The table lists maximum zone-centre phonon frequency without LO shift and elastic constant C12 for 10 crystals that contain aluminium, calculated with SevenNet-0 in SevenNet.

| crystal | max. phonon at Γ, no LO shift (cm⁻¹) | C12 (GPa) |
|---|---|---|
| La2AlBiO6 (P4/mmm) | 728.50 | 169.30 |
| Al3SbAs2 (I-4m2) | 326.25 | 33.07 |
| AlCu4Si (P-6m2) | 315.69 | 139.06 |
| AlInSe3 (P6_3/mmc) | 324.10 | 68.68 |
| YSc2Al2N5 (R3m) | 680.83 | 193.00 |
| AlAgGe2O6 (R-3) | 611.33 | 88.87 |
| ZrAlCuAg (P4mm) | 300.92 | 89.20 |
| Al2Pt8Te (P4/mmm) | 210.48 | 144.68 |
| ScAlInN3 (P3m1) | 605.80 | 136.66 |
| Al2Cu2Au3Pd2 (P3m1) | 250.50 | 150.90 |

No clear link between the elastic constant C12 and the maximum zone-centre phonon frequency without LO shift is visible here. The maximum zone-centre phonon frequency without LO shift is highest for La2AlBiO6 and lowest for Al2Pt8Te, at 728.50 cm⁻¹ and 210.48 cm⁻¹.

Caveat: the calculations say nothing on whether all these crystals can be made, and some are paper crystals only.